Calculated with PBEsol in VASP, the surface energy and ionisation energy of 10 films with (001) faces are summarized in the following table.

```
crystal       crystal structure    film  surface energy (J/m²)  ionisation energy (eV)
HfO2(001)                P2_1/c   7.8 Å                    1.6                    7.25
SnO2(001)                  Pbcn  10.5 Å                    1.6                    7.33
HfTiO4(001)             P-42_1m   6.2 Å                    1.0                    7.31
MgSnO3(001)                C2/m  18.1 Å                    0.9                    7.09
NbAlO4(001)                C2/m   6.2 Å                    0.8                    6.89
Ba2HfO4(001)             I4/mmm  20.0 Å                    0.6                    3.81
NaLaO2(001)            I4_1/amd   5.7 Å                    0.5                    3.31
AlAs(001)                  Pa-3   3.5 Å                    0.5                    5.67
PbS(001)              rock salt   9.0 Å                    0.3                    4.42
K2MnF4(001)              I4/mmm   6.6 Å                    0.2                    2.02
```

Similar ionisation energies do not guarantee similar surface energies: HfO2(001) and HfTiO4(001) have ionisation energies of 7.25 eV and 7.31 eV but surface energies of 1.6 J/m² and 1.0 J/m². Across the table, ionisation energy and surface energy broadly rise together. One departure from this trend involves AlAs(001) and Ba2HfO4(001): although the ionisation energy of AlAs(001) is higher (5.67 eV versus 3.81 eV), its surface energy, 0.5 J/m², is lower than that of Ba2HfO4(001), 0.6 J/m².